What follows is a set of 6 crystals that contain gallium, with the maximum zone-centre phonon frequency without LO shift and transverse speed of sound of each worked out by calculation with rev-vdW-DF2 in CP2K.

| crystal | structure | max. phonon at Γ, no LO shift (cm⁻¹) | transverse speed of sound (km/s) |
|---|---|---|---|
| Ga2Te2Se | R-3m | 194 | 1.4 |
| GaIr3 | Cu3Au type | 195 | 2.2 |
| GaRu | CsCl type | 207 | 3.0 |
| GaAs | zinc blende | 241 | 2.7 |
| LiGaS2 | I-42d | 394 | 2.7 |
| ScGaN2 | R-3m | 626 | 4.2 |

As a loose trend, the maximum zone-centre phonon frequency without LO shift is higher in those crystals whose transverse speed of sound is higher. The comparison of GaRu with LiGaS2 goes against the trend. With 3.0 km/s to 2.7 km/s, GaRu has the higher transverse speed of sound, but with 207 cm⁻¹ to 394 cm⁻¹, its maximum zone-centre phonon frequency without LO shift is the lower of the two. No crystal in the table has a maximum zone-centre phonon frequency without LO shift above that of ScGaN2, which comes to 626 cm⁻¹, and none falls below that of Ga2Te2Se, at 194 cm⁻¹.